### Calculated minimum direct gaps for crystals that contain hydrogen

For this exercise we calculated the minimum direct gaps of 9 crystals that contain hydrogen with rMGGAC, using VASP 6.6.1, and collected the results in the table. Each crystal structure was first relaxed with HSE06+D3, and the calculations started from these geometries. The mean atomic mass in the table is not a result of the calculations. It follows from the formula alone.

```
crystal            mean atomic mass (u)  minimum direct gap (eV)
TeH4CN2 (Pnma)                    21.46                      3.4
H4SeCN2 (Pmc2_1)                  15.38                      3.7
H4SeCN2 (P-42_1m)                 15.38                      4.3
H5C9SClO (P-1)                    11.57                      1.6
ZnH6C2 (P2_1/c)                   10.61                      5.2
H4CSN2 (Pmc2_1)                    9.51                      4.2
H4CSN2 (P-42_1m)                   9.51                      4.7
H4CN2O (P-42_1m)                   7.51                      6.2
H4CN2O (Pnma)                      7.51                      6.3
```

Crystals with a larger minimum direct gap mostly have a lower mean atomic mass, although this is a tendency rather than a strict rule. The tendency does not hold for H4SeCN2 (Pmc2_1) and H5C9SClO. The minimum direct gap of H4SeCN2 (Pmc2_1) is larger, 3.7 eV against 1.6 eV, but its mean atomic mass, 15.38 u, is higher than that of H5C9SClO, 11.57 u.

Split the table into the 3 crystals that contain sulfur and the rest. The mean minimum direct gap is 3.5 eV in the first group and 4.8 eV in the second. The minimum direct gap is largest for H4CN2O (Pnma), at 6.3 eV, and smallest for H5C9SClO, at 1.6 eV.